**Calculated density of states near the Fermi level, distance to the site's neighbours and change in volume per atom for a set of point defects in crystals that contain molybdenum**

Here are the calculated density of states near the Fermi level, distance to the site's neighbours and change in volume per atom for 13 point defects in crystals that contain molybdenum, obtained with PBEsol in VASP.

| crystal | crystal structure | defect | DOS within 0.4 eV of the Fermi level (states/eV per atom) | mean distance to neighbours (Å) | change in volume (%) |
|---|---|---|---|---|---|
| TiTa3Mo4 | Cmm2 | 25% Hf | 1.05 | 3.06 | 4.2 |
| Nb2W2Mo | Cm | 10% Zr | 0.57 | 2.81 | 0.7 |
| TiAl4Mo | Amm2 | 16.7% W, −1% biaxial strain in the (010) plane | 0.61 | 2.79 | 0.2 |
| OsMo3 | Pm-3n | Pt-doped, cell of 32 atoms | 0.98 | 2.79 | 0.1 |
| NbMo | Cmm2 | 16.7% W | 0.64 | 2.74 | -0.7 |
| TiAl4Ag2Mo | P4/mmm | Ta-doped, cell of 32 atoms | 0.67 | 2.73 | 0.9 |
| Mo5SiB2 | I4/mcm | In-doped, cell of 32 atoms | 0.62 | 2.70 | 2.2 |
| WMoSi2Ge2 | P4mm | Re-doped, cell of 24 atoms | 0.19 | 2.66 | -0.3 |
| ZrMo2 | cubic Laves | Mn-doped, cell of 24 atoms | 0.67 | 2.60 | -1.3 |
| TiMoP2 | Imm2 | Cl-doped, cell of 36 atoms | 0.34 | 2.50 | 0.3 |
| NbMoN2 | Imm2 | 25% S | 0.31 | 2.46 | 12.5 |
| W3Mo5N8 | P-6m2 | 4.17% S | 0.42 | 2.31 | 1.8 |
| HfMoN2 | P-6m2 | 11.1% V | 0.54 | 2.13 | -0.7 |

I see no clear link between the change in volume per atom and the distance to the site's neighbours here. The mean change in volume per atom is 4.5 % for the 3 crystals that contain nitrogen and 0.6 % for the remainder. Of the crystals in the table, NbMoN2 with 25% S has the largest change in volume per atom, 12.5 %, and Mn-doped ZrMo2 the smallest change in volume per atom, -1.3 %.